## Results for crystals of space group Pmm2: Fermi velocity and density of states near the Fermi level

Using GPAW 26.7.0 at the LDA level, the Fermi velocity and density of states near the Fermi level were computed for 17 crystals of space group Pmm2, and the table below reports them. These calculations start from structures relaxed in a preceding step with r2SCAN. The mean atomic mass listed here is derived from the formula, not computed by the workflow.

```
crystal  mean Fermi velocity (×10⁵ m/s)  DOS within 0.2 eV of the Fermi level (states/eV per atom)  mean atomic mass (u)
MgCoPI                             2.26                                                       0.79                 60.28
MgCuPI                             3.24                                                       0.50                 61.43
MgNiPI                             3.37                                                       0.77                 60.22
NiRuWMo                            3.43                                                       0.97                109.89
NiRu3                              3.49                                                       1.03                 90.48
PtRu3                              3.87                                                       1.08                124.57
BaPbNCl                            3.89                                                       0.29                 98.50
TaGeSnC                            4.20                                                       0.55                 96.08
RhRu3                              5.06                                                       0.90                101.53
WMoN2                              5.26                                                       0.52                 76.95
PtIrW2                             5.40                                                       0.49                188.75
HgSnTeS                            5.51                                                       0.17                119.74
NiPdSi2                            6.11                                                       0.29                 55.32
InBSbAs                            6.36                                                       0.45                 80.58
GeSnPbC                            6.41                                                       0.27                102.64
Ag3Sb                              9.23                                                       0.30                111.34
Ag3Bi                              9.58                                                       0.30                133.15
```

Looking at the Fermi velocity column, Ag3Bi stands at the top with 9.58 ×10⁵ m/s, whereas MgCoPI, at 2.26 ×10⁵ m/s, has the lowest Fermi velocity of the table. The two properties tend to move in opposite directions: where the density of states near the Fermi level is higher, the Fermi velocity is usually lower. The tendency does not hold for RhRu3 and MgCuPI. Here the crystal with the higher density of states near the Fermi level is RhRu3 (0.90 states/eV per atom against 0.50 states/eV per atom), but the Fermi velocity of RhRu3 (5.06 ×10⁵ m/s) is higher than that of MgCuPI (3.24 ×10⁵ m/s). Another case that does not follow the tendency involves Ag3Bi and HgSnTeS. The density of states near the Fermi level of Ag3Bi is higher (0.30 states/eV per atom against 0.17 states/eV per atom), but its Fermi velocity of 9.58 ×10⁵ m/s is higher than that of HgSnTeS, which is 5.51 ×10⁵ m/s. The 3 crystals that contain phosphorus have a mean Fermi velocity of 2.96 ×10⁵ m/s, while the remaining crystals average 5.56 ×10⁵ m/s.